For 11 crystals that contain osmium, the bulk modulus and Debye temperature were calculated with r2SCAN using the unnamed code, and the results are collected below. Keep in mind that the mean atomic mass comes straight from the formula, not from the calculations.

\begin{tabular}{lrrr}
\hline
crystal & bulk modulus (GPa) & mean atomic mass (u) & elastic Debye temperature (K) \\
\hline
OsPb (P2\_13) & 144.37 & 198.71 & 201.36 \\
Ba2AlOsSe6 (Fm-3m) & 66.52 & 96.57 & 220.70 \\
Ba2AlOsS6 (Fm-3m) & 83.41 & 68.42 & 312.38 \\
OsTeSe (Pmn2\_1) & 139.75 & 132.27 & 350.82 \\
OsAs2 (Pnnm) & 180.69 & 113.36 & 445.15 \\
Ba2InOsO6 (Fm-3m) & 161.14 & 67.57 & 451.76 \\
Ba2GaOsO6 (Fm-3m) & 173.40 & 63.06 & 470.48 \\
Al2RhOs (Heusler) & 234.29 & 86.78 & 496.97 \\
Ba2AlOsO6 (Fm-3m) & 180.42 & 58.79 & 512.38 \\
OsS2 (Pa-3) & 209.66 & 84.78 & 535.82 \\
OsO3 (ReO3 type) & 257.03 & 59.56 & 578.29 \\
\hline
\end{tabular}

In general, where the Debye temperature is higher, the bulk modulus is higher too, with some exceptions. Ba2AlOsS6 does not fit this tendency. Its Debye temperature is higher than that of OsPb (312.38 K against 201.36 K), yet its bulk modulus is lower (83.41 GPa against 144.37 GPa). The same break in the trend shows up for Ba2GaOsO6 and OsAs2. Although Ba2GaOsO6 has the higher Debye temperature of the two (470.48 K versus 445.15 K), its bulk modulus (173.40 GPa) is lower than that of OsAs2 (180.69 GPa).